Calculated volume per atom and density of crystals that contain rhenium

The table below lists the volume per atom and density of 9 crystals that contain rhenium, as calculated with PBE in the unnamed plane-wave code. The mean atomic mass listed in the table is obtained from the formula and not from the calculations.

```
crystal     structure  volume per atom (Å³)  density (g/cm³)  mean atomic mass (u)
AgRe2            Cmmm                 15.52           17.126                160.10
GaTlCo4Re2       R-3m                 13.73           13.334                110.28
FeReAs          P-62m                 13.19           13.303                105.66
MnHg2ReO6       Fm-3m                 12.38            9.907                 73.83
ReWO6          P4/mmm                 13.72            7.049                 58.26
Re3MoO12       P4/mmm                 13.55            6.485                 52.91
Re2SO9           Cmmm                 13.94            5.443                 45.71
ReMoO6           Cmmm                 14.99            5.237                 47.27
ReMoO6           P2/m                 14.99            5.236                 47.27
```

Comparing volume per atom with density across the table does not reveal a consistent trend. The density of a crystal is its mean atomic mass divided by its volume per atom. For mass in u and volume in Å³, a factor of 1.6605 converts the result to g/cm³. A close match in volume per atom does not imply a close match in density. The volume per atom of GaTlCo4Re2 is 13.73 Å³ and that of ReWO6 is 13.72 Å³, while the corresponding densities are 13.334 g/cm³ and 7.049 g/cm³.